## Point defects in crystals that contain gold: change in volume per atom and distance to the site's neighbours

Calculated with MACE-MPA-0 in MACE 0.3.16, the change in volume per atom and distance to the site's neighbours of 11 point defects in crystals that contain gold are summarized in the following table.

```
crystal	crystal structure	defect	change in volume (%)	mean distance to neighbours (Å)
Nb3Au	Pm-3n	Ni-doped, cell of 32 atoms	-1.1	2.87
CsAuCl3	I4/mmm	Zn-doped, cell of 30 atoms	-1.0	2.41
NaAu2	cubic Laves	Ga-doped, cell of 24 atoms	-0.8	2.68
BeAuSb	P6_3mc	Mg-doped, cell of 24 atoms	-0.7	2.81
TaAu3Te2S2	Cmm2	As-doped, −0.8% biaxial strain in the (010) plane, cell of 32 atoms	0.1	2.53
TiAu	P4/nmm	25% Ag	0.3	3.00
AuPd	R-3m	In-doped, cell of 32 atoms	0.8	2.89
Co2AuSn	Pmmm	Ga-doped, +1% biaxial strain in the (100) plane, cell of 32 atoms	1.2	2.78
CuAu2Sn3	R-3c	12.5% In	2.0	2.95
KEuAl2Au2	Cm	25% Li	2.5	2.72
SrCaAu4O8	I-4	12.5% Cl	7.0	2.34
```

Among the crystals listed, the largest change in volume per atom is found for SrCaAu4O8 with 12.5% Cl, at 7.0 %, while Ni-doped Nb3Au has the smallest, at -1.1 %. Within this set, the distance to the site's neighbours shows no evident dependence on the change in volume per atom.